Using SevenNet 0.13.0 with SevenNet-0+D3(BJ), we computed the mean nearest-neighbour distance and maximum zone-centre phonon frequency without LO shift of 9 crystals of space group R3m. The results are listed in the table.

```
crystal     mean nearest-neighbour distance (Å)  max. phonon at Γ, no LO shift (cm⁻¹)
Mg2Sn3O5                                  2.090                                529.11
GaSbTeSe2                                 2.720                                193.22
AuBiAsCl                                  2.591                                258.25
Bi3SbTe3S3                                2.909                                240.40
GaInTe2                                   2.698                                222.70
GaInS2                                    2.440                                318.41
AuBiAsI                                   2.640                                249.86
LuTlAsCl                                  2.833                                198.66
AuBiAsBr                                  2.608                                261.50
```

Crystals with a larger mean nearest-neighbour distance tended to have a lower maximum zone-centre phonon frequency without LO shift. Bi3SbTe3S3 and GaSbTeSe2 went against this. With 2.909 Å, Bi3SbTe3S3 had a larger mean nearest-neighbour distance than GaSbTeSe2, which had 2.720 Å. Even so, the maximum zone-centre phonon frequency without LO shift of Bi3SbTe3S3, 240.40 cm⁻¹, was higher than that of GaSbTeSe2, 193.22 cm⁻¹. Mg2Sn3O5 came out with the highest maximum zone-centre phonon frequency without LO shift, 529.11 cm⁻¹, and GaSbTeSe2 with the lowest maximum zone-centre phonon frequency without LO shift, 193.22 cm⁻¹.